Calculated values: surface energy and mean nearest-neighbour distance of films with (11-20) faces that contain nickel

Below, 8 films with (11-20) faces that contain nickel with their surface energy and mean nearest-neighbour distance, each value calculated at the PET-OMat-S level in UPET.

```
crystal            crystal structure   film  surface energy (J/m²)  mean nearest-neighbour distance (Å)
Hf2NiPtSn2(11-20)                R3m  8.7 Å                    1.7                               2.6056
NiS(11-20)                       R3m  9.4 Å                    0.5                               2.1792
NiPtSi(11-20)                   P3m1  7.8 Å                    1.6                               2.3229
Ni(11-20)                        hcp  5.0 Å                    2.4                               2.3848
CdNiSe2(11-20)                   R3m  8.2 Å                    0.3                               2.3819
NiTe(11-20)                NiAs type  4.0 Å                    0.3                               2.5238
Ni2Pd(11-20)                   P-3m1  6.6 Å                    1.9                               2.4411
NiTeSe(11-20)                   P3m1  7.4 Å                    0.6                               2.3896
```

Of all entries, Hf2NiPtSn2(11-20) has the largest mean nearest-neighbour distance, at 2.6056 Å. NiS(11-20) has the smallest, at 2.1792 Å. I see no consistent connection between mean nearest-neighbour distance and surface energy in these data. Ni(11-20) and NiTeSe(11-20) have nearly the same mean nearest-neighbour distance (2.3848 Å and 2.3896 Å) but clearly different surface energy (2.4 J/m² and 0.6 J/m²).